This exercise uses 17 crystals that contain niobium. Their Young's modulus, maximum zone-centre phonon frequency without LO shift, Debye temperature and elastic constant C11 come from calculations with PET-OMAD-S in UPET.

```
crystal    structure  Young's modulus (GPa)  max. phonon at Γ, no LO shift (cm⁻¹)  elastic Debye temperature (K)  C11 (GPa)
Ta2Nb2VN5      P-6m2                    498                                   624                         655.45      556.8
TaNb3V2N6      P-62m                    500                                   651                         730.20      542.7
TaNbCN          R-3m                    389                                   707                         545.27      475.6
Hf6NbC4N3        R3m                    397                                   680                         517.51      449.5
Ti2NbN3       I4/mmm                    368                                   593                         729.98      443.8
NbWMo2       Heusler                    242                                   237                         361.69      406.4
NbAl2Ru3       P-3m1                    285                                   320                         486.63      369.8
NbSiC2           R3m                    206                                   720                         574.59      330.5
Rb2NbBiO6      Fm-3m                    227                                   767                         507.32      298.7
TaNbNi2       P4/mmm                    177                                   222                         329.42      286.3
TiNbN2           R3m                    131                                   558                         418.48      272.5
TaNbP2          R-3m                    151                                   383                         334.43      259.8
NbCu          P4/mmm                    145                                   235                         335.74      214.8
TaNbAs2         R-3m                    104                                   236                         250.73      212.6
Ta2Nb      CdI2 type                     86                                   161                         189.31      205.2
TiNbAl10         R-3                    162                                   360                         565.52      155.4
YNb          WC type                     38                                   157                         169.57       96.6
```

Sort the crystals by Debye temperature. The Young's modulus then mostly grows as well. So a higher Debye temperature tends to mean a higher Young's modulus. Compare TiNbN2 and TaNbNi2. The Debye temperature is higher for TiNbN2, 418.48 K against 329.42 K. Still, the Young's modulus of TiNbN2 is lower, 131 GPa against 177 GPa. TaNb3V2N6 has the highest Debye temperature in the table, 730.20 K. The lowest Debye temperature belongs to YNb, with 169.57 K.